Calculated values of density, band gap and volume per atom for 6 crystals that contain hafnium follow. Method: r2SCAN+rVV10, program: the unnamed code. Mean atomic mass comes from the formula, not from the calculations.

```
crystal,structure,mean atomic mass (u),density (g/cm³),band gap (eV),volume per atom (Å³)
HfN,NiAs type,96.2,13.9,0.0,11.532
HfO2,P4_2/nmc,70.2,10.6,5.2,10.985
Hf3SnO8,I-42m,65.2,9.7,4.4,11.114
HfSnO4,I4_1/a,60.2,8.9,3.8,11.220
HfNi2Si2,I4/mmm,70.4,8.8,0.0,13.248
HfSn3O8,I-42m,55.2,8.1,2.5,11.251
```

Crystals with a larger band gap mostly have a smaller volume per atom.